We used VASP with PBE+D3(BJ) to calculate the band gap and effective hole mass of 11 crystals of four elements, and the table summarizes what came out. All structures were relaxed with PBEsol before these calculations. Measured band gaps are usually larger than those calculated with PBE+D3(BJ). These calculations do not establish that all the crystals can be made, and some of them exist only on paper.

```
crystal	structure	band gap (eV)	hole mass (mₑ)
CsCSN	Pnma	4.251	4.256
ZnHgS2O8	Pm	2.269	1.652
BaSn2PbO6	Amm2	1.151	1.430
Mg3Zn2CdO6	P3m1	1.640	1.123
LaLuAl2O6	P4/nbm	3.554	1.099
SiGeAs2O	Cc	0.747	0.519
AlBPN	Pmc2_1	0.731	0.374
Al3SbAsP	Pmm2	0.691	0.316
SrCdSbF	P4/nmm	0.754	0.299
AlIn3Hg2Te8	C2	0.706	0.159
Al2GaSb2As	Imm2	0.570	0.129
```

At one end of the range sits CsCSN, whose effective hole mass is 4.256 mₑ, and at the other end sits Al2GaSb2As, with 0.129 mₑ. The effective hole mass and the band gap broadly rise together: a larger effective hole mass usually comes with a larger band gap.

A counterexample is BaSn2PbO6, whose effective hole mass (1.430 mₑ) is larger than that of LaLuAl2O6 (1.099 mₑ) but whose band gap (1.151 eV) is smaller than the value for LaLuAl2O6 (3.554 eV). The 5 crystals that contain aluminium have a mean effective hole mass of 0.415 mₑ, compared with 1.546 mₑ for the others.